For 17 crystals of space group I-4m2 that contain oxygen, formation energy and band gap were calculated with PBEsol, using VASP. The results are collected below.

```
crystal	formation energy (eV/atom)	band gap (eV)
Li2FeCuO4	-1.42	0.0
NbSbO4	-2.08	0.0
HfWO4	-2.59	0.0
Cd2Co3O5	-0.79	0.0
ScNbO4	-3.17	2.1
Mg2Sn3O5	-1.65	0.0
La2Ti3NiO10	-3.00	0.0
Ag2PdSnO4	-0.54	0.0
Li2NiCuO4	-1.27	0.0
Li2LaNdO4	-2.75	0.0
ZrTiSi2O8	-3.07	2.6
Lu2TaNbO8	-3.14	4.2
Ti2SiGeO8	-2.61	2.8
MnTeO	-0.85	0.0
LaNb2CuO7	-2.64	0.0
ZrHf2SiO8	-3.27	4.1
HfNbO4	-3.06	0.0
```

No crystal in the table exceeds the formation energy of Ag2PdSnO4, -0.54 eV/atom, and none falls below that of ZrHf2SiO8, -3.27 eV/atom. For most crystals, the higher the formation energy, the smaller the band gap. The trend does not always hold. Ti2SiGeO8 has a higher formation energy than HfNbO4 (-2.61 eV/atom against -3.06 eV/atom), yet its band gap is larger: 2.8 eV compared with 0.0 eV. Averaged over the 3 crystals that contain silicon, the formation energy is -2.98 eV/atom. For the remaining crystals it is -2.07 eV/atom.